Results for crystals of two elements: density and maximum atomic spin moment

We calculated the density and maximum atomic spin moment of 6 crystals of two elements with r2SCAN. The runs were done in VASP. The table below collects the results.

| crystal | density (g/cm³) | max. spin moment of an atom (μB) |
|---|---|---|
| VPd3 (I4/mmm) | 10.563 | 1.637 |
| LuCo5 (P6/mmm) | 9.710 | 1.789 |
| Co2Ni (CdI2 type) | 9.202 | 1.851 |
| FeCo2 (P-6m2) | 8.648 | 2.743 |
| CrN (I4/mmm) | 6.090 | 2.656 |
| CoF2 (P4_2/mnm) | 4.657 | 2.742 |

Among these crystals, the density is highest for VPd3 (10.563 g/cm³). It is lowest for CoF2 (4.657 g/cm³). We observe an inverse trend between the density and the maximum atomic spin moment. Exceptions may occur. FeCo2 and CrN run against this trend. FeCo2 has the higher density (8.648 g/cm³ against 6.090 g/cm³). Yet its maximum atomic spin moment is larger (2.743 μB against 2.656 μB).